### Minimum direct gaps for a set of crystals of space group R3m

Listed here are 9 crystals of space group R3m together with their minimum direct gaps. The calculations used RPBE as implemented in VASP. The calculations start from structures already relaxed with PBEsol. Unlike the other columns, the mean atomic mass needs no calculation beyond the formula.

```
crystal     mean atomic mass (u)  minimum direct gap (eV)
ScAgS2                     54.24                    1.975
MgTiAu2Ge2                101.90                    0.531
AlBSbAs                    58.62                    1.211
Zn2SeS                     60.45                    1.714
Sn4SeS7                    64.85                    1.044
Pb5Te2Se2S                148.12                    0.545
Al2O3                      20.39                    4.263
Si5Ge9                     56.72                    0.684
ZrC                        51.62                    0.732
```

- Of all entries, Al2O3 has the largest minimum direct gap (4.263 eV) and MgTiAu2Ge2 the smallest (0.531 eV).
- As a rule, the entries with a larger minimum direct gap are those with a lower mean atomic mass.
- Compare Zn2SeS with ZrC. Zn2SeS has the larger minimum direct gap, 1.714 eV against 0.732 eV, and still its mean atomic mass of 60.45 u is higher than the 51.62 u of ZrC.